# Results for films with (101) faces: mean nearest-neighbour distance and band gap

The table below gives the mean nearest-neighbour distance and band gap of 9 films with (101) faces, as calculated with r2SCAN+rVV10 in the unnamed code.

| crystal | crystal structure | film | mean nearest-neighbour distance (Å) | band gap (eV) |
|---|---|---|---|---|
| NiIrSn4(101) | P4/mmm | 3.6 Å | 2.661 | 0.00 |
| Ba3Sc2O6(101) | I4/mmm | 12.1 Å | 2.192 | 2.83 |
| HfGeO4(101) | I4_1/a | 8.8 Å | 1.811 | 3.98 |
| Nb2Ni(101) | I4/mcm | 11.4 Å | 2.523 | 0.00 |
| BeO(101) | P4_2/mnm | 11.6 Å | 1.571 | 6.17 |
| Ba3Lu2O6(101) | I4/mmm | 8.4 Å | 2.244 | 3.00 |
| CoSn2(101) | I4/mcm | 4.1 Å | 2.593 | 0.00 |
| ZrSiO4(101) | I4_1/a | 12.9 Å | 1.716 | 4.09 |
| NiRuSi4(101) | P4/mmm | 15.9 Å | 2.303 | 0.00 |

- The mean nearest-neighbour distance and the band gap broadly run in opposite directions: the crystals with a larger mean nearest-neighbour distance mostly have a smaller band gap.
- An exception is seen with Ba3Lu2O6(101) and Ba3Sc2O6(101): Ba3Lu2O6(101) has the larger mean nearest-neighbour distance (2.244 Å against 2.192 Å), yet its band gap (3.00 eV) is larger than that of Ba3Sc2O6(101) (2.83 eV).
- The mean band gap is 4.01 eV among the 5 crystals that contain oxygen and 0.00 eV among the others.